Below are 19 films with (11-20) faces with their work function and density of states near the Fermi level. All values were calculated with PBE in Quantum ESPRESSO.

```
crystal           crystal structure                     film  work function (eV)  DOS within 0.2 eV of the Fermi level (states/eV per atom)
MnCu(11-20)                    R-3m                    9.0 Å                 4.1                                                       0.82
Nb4CS2N(11-20)                P-3m1                    6.6 Å                 4.0                                                       0.61
B4AsPN2(11-20)                 P3m1                    4.4 Å                 5.2                                                       0.11
CuSi2P3(11-20)                 P3m1                    7.5 Å                 4.8                                                       0.49
ZrTaCN(11-20)                   R3m                    4.8 Å                 3.6                                                       0.48
WPb2(11-20)                  P6_222                   10.2 Å                 3.8                                                       0.75
Ca2Pd3Te5(11-20)                  –  10 Å, Ca at the surface                 3.9                                                       0.53
Ca2P(11-20)                    R-3m                   10.4 Å                 3.0                                                       0.41
TaS(11-20)                  WC type                    9.8 Å                 4.0                                                       0.65
MoN(11-20)                 P6_3/mmc                    4.3 Å                 4.0                                                       0.47
Y2ClF(11-20)                    R3m                    3.7 Å                 3.1                                                       1.02
Ni2Pd(11-20)                      –   8 Å, Pd at the surface                 4.8                                                       1.98
Zr3Hf2Fe(11-20)                   –  10 Å, Fe at the surface                 3.4                                                       1.13
TaNbC2(11-20)                  R-3m                    9.5 Å                 3.9                                                       0.39
TiNbCN(11-20)                   R3m                    9.3 Å                 3.6                                                       0.37
TaN(11-20)                  WC type                    8.9 Å                 4.5                                                       0.52
TaNbCN(11-20)                   R3m                    9.5 Å                 3.9                                                       0.46
CoNiAs2(11-20)                P-3m1                    5.4 Å                 4.9                                                       0.79
CuPt(11-20)                 WC type                    4.1 Å                 5.0                                                       1.29
```

As far as this table goes, knowing the density of states near the Fermi level of a crystal tells you little about its work function. Of all the crystals here, Ni2Pd(11-20) has the highest density of states near the Fermi level (1.98 states/eV per atom) and B4AsPN2(11-20) the lowest (0.11 states/eV per atom).